## Crystals of space group Cmcm that contain cobalt, calculated formation energy and net spin moment per atom

For 10 crystals of space group Cmcm that contain cobalt we have calculated the formation energy and net spin moment per atom with PBE, and the runs were done in VASP 6.6.1. The results are tabulated below. No calculation was needed for the mean atomic mass, which is fixed by the formula.

| crystal | formation energy (eV/atom) | net moment per atom (μB) | mean atomic mass (u) |
|---|---|---|---|
| BaCoSO | -1.44 | 0.75 | 61.08 |
| SrCoSO | -1.45 | 0.73 | 48.65 |
| CaCoSO | -1.40 | 0.67 | 36.77 |
| LaAl2Co | -0.36 | 0.00 | 62.95 |
| SrCo3Ni2As3 | -0.44 | 0.00 | 67.40 |
| Sr4CoPd4P5 | -0.89 | 0.04 | 70.71 |
| Lu3Co2Si3 | -0.78 | 0.00 | 90.88 |
| Co3AsC | 0.01 | 0.00 | 52.75 |
| Y2Al9Co3 | -0.56 | 0.00 | 42.67 |
| Sr4Co5As5 | -0.48 | 0.11 | 72.84 |

The net spin moment per atom climbs steadily down the group in CaCoSO 0.67 μB, SrCoSO 0.73 μB, BaCoSO 0.75 μB, the rest of the formula staying the same. Where the net spin moment per atom is larger, the formation energy is mostly lower, though not in every case. It does not hold for Sr4Co5As5 against Lu3Co2Si3: net spin moment per atom 0.11 μB against 0.00 μB, but formation energy -0.48 eV/atom against -0.78 eV/atom, so the formation energy of Sr4Co5As5 is higher. Of the crystals listed, 3 contain sulfur. Their mean net spin moment per atom is 0.72 μB, whilst the others come to 0.02 μB.